Effective electron mass and volume per atom of selected crystals that contain niobium

The effective electron mass and volume per atom of 6 crystals that contain niobium were determined by LDA calculations in SIESTA and are presented below.

| crystal | structure | electron mass (mₑ) | volume per atom (Å³) |
|---|---|---|---|
| Li2TaNbO6 | P4/mmm | 0.378 | 11.884 |
| KNbO3 | R3m | 0.459 | 12.482 |
| Na2TaNbO6 | R3 | 0.600 | 11.502 |
| NbInO4 | Cmmm | 0.630 | 12.148 |
| NaNb2CuO6 | R3 | 0.988 | 11.042 |
| NaNb2HO6 | R3 | 1.140 | 11.374 |

- The volume per atom generally runs counter to the effective electron mass, being smaller in crystals whose effective electron mass is larger.
- One departure from the trend concerns KNbO3 and Li2TaNbO6: the effective electron mass of KNbO3 is larger (0.459 mₑ versus 0.378 mₑ), yet its volume per atom (12.482 Å³) is larger than that of Li2TaNbO6 (11.884 Å³).
- Of all entries, KNbO3 shows the largest volume per atom, 12.482 Å³, whereas the volume per atom of NaNb2CuO6, 11.042 Å³, is the smallest.
- Averaged over the 3 crystals that contain sodium, the volume per atom is 11.306 Å³. The other crystals average 12.171 Å³.